## Results for crystals that contain lutetium, band gap and mean nearest-neighbour distance

Calculated here with optB88-vdW in CP2K: band gap and mean nearest-neighbour distance of 10 crystals that contain lutetium, one row per crystal. The mean atomic mass is not a calculated result but follows directly from the formula.

| crystal | band gap (eV) | mean nearest-neighbour distance (Å) | mean atomic mass (u) |
|---|---|---|---|
| LuBi (rock salt) | 0.0 | 3.121 | 191.97 |
| LuRu (CsCl type) | 0.0 | 2.878 | 138.02 |
| LuTlSe2 (R-3m) | 1.0 | 2.958 | 134.32 |
| Lu3InP (Pm-3m) | 0.0 | 2.748 | 134.14 |
| CsLuCdS3 (Cmcm) | 2.6 | 2.718 | 86.08 |
| Lu2O3 (R3m) | 2.7 | 2.167 | 79.59 |
| RbLuO2 (R-3m) | 3.3 | 2.427 | 73.11 |
| LuTaO4 (P-4m2) | 2.2 | 2.074 | 69.99 |
| LuC2 (I4/mmm) | 0.0 | 1.655 | 66.33 |
| LuH2 (fluorite) | 0.0 | 2.161 | 59.00 |

With almost equal mean nearest-neighbour distance, 2.167 Å for Lu2O3 and 2.161 Å for LuH2, the two still end up far apart in band gap, at 2.7 eV and 0.0 eV. Plotted against each other, mean nearest-neighbour distance and band gap scatter without a clear trend in this set. Mean band gap: 2.7 eV for the 3 crystals that contain oxygen, 0.5 eV for all others.